## Films with (100) faces: maximum atomic spin moment and density of states near the Fermi level

Here are the maximum atomic spin moment and density of states near the Fermi level for 13 films with (100) faces. All values were calculated with r2SCAN, using VASP. The structures used here come from an earlier relaxation with PBEsol, not with the method used for these values.

```
crystal,crystal structure,film,max. spin moment of an atom (μB),DOS within 0.2 eV of the Fermi level (states/eV per atom)
FeNi(100),P4/nmm,7.3 Å,3.052,0.88
CoPd(100),–,"8 Å, Pd at the surface",2.222,0.86
VPd3(100),I4/mmm,5.7 Å,1.940,0.84
CoNiCu(100),–,"12 Å, Co at the surface",1.969,0.82
NdAu2Si2(100),I4/mmm,4.3 Å,3.016,0.80
CoNi2Cu2Ir(100),–,"12 Å, Ir at the surface",1.927,0.79
MnFeCo(100),I4mm,5.6 Å,3.941,0.71
Co2C(100),Pnnm,6.5 Å,1.313,0.67
Fe3NiP2(100),Pmn2_1,5.3 Å,2.745,0.63
MgMnGe(100),P4/nmm,7.7 Å,3.521,0.61
MgMn2InGe2(100),–,"8 Å, In at the surface",3.455,0.50
BaFe2AsP(100),I4mm,3.8 Å,2.582,0.37
CsCoCuS2(100),I-4m2,5.7 Å,2.277,0.36
```

I don't see a clear connection between the maximum atomic spin moment and the density of states near the Fermi level in these results. Of all the crystals here, FeNi(100) has the highest density of states near the Fermi level (0.88 states/eV per atom), while CsCoCuS2(100) has the lowest (0.36 states/eV per atom).